### Results for crystals that contain magnesium: Poisson's ratio, effective hole mass and elastic constant C11

Using the unnamed code with PBE, we computed the Poisson's ratio, effective hole mass and elastic constant C11 of 8 crystals that contain magnesium. The table gives the values.

```
crystal             Poisson's ratio  hole mass (mₑ)  C11 (GPa)
MgZn2HgTe4 (P-4m2)             0.31           0.166      64.55
Mg2SnSe3 (P-3m1)               0.26           0.300      93.24
MgSe (rock salt)               0.22           0.349     114.18
Mg3Cd3Se5S (P3m1)              0.35           0.419      68.15
Mg4TeSe3 (R3m)                 0.34           0.505      65.97
Mg2SiSnN4 (I-4)                0.27           1.105     217.59
MgGeSn2O6 (R3)                 0.33           1.990     223.97
Mg2SiGeO6 (R3)                 0.25           2.305     372.47
```

At the top of the range for elastic constant C11 was Mg2SiGeO6 with 372.47 GPa. At the bottom was MgZn2HgTe4 with 64.55 GPa. There was a general trend in the table for the effective hole mass to be larger when the elastic constant C11 was higher. The trend did not hold for Mg2SnSe3 and Mg4TeSe3: Mg2SnSe3 had the higher elastic constant C11 (93.24 GPa, against 65.97 GPa for Mg4TeSe3), but its effective hole mass, 0.300 mₑ, was smaller than that of Mg4TeSe3, 0.505 mₑ. Averaged over the 4 crystals that contain selenium, the elastic constant C11 was 85.39 GPa. For the remaining crystals the mean was 219.65 GPa.

The calculations did not establish that every crystal here can be made. Several are so far only on paper.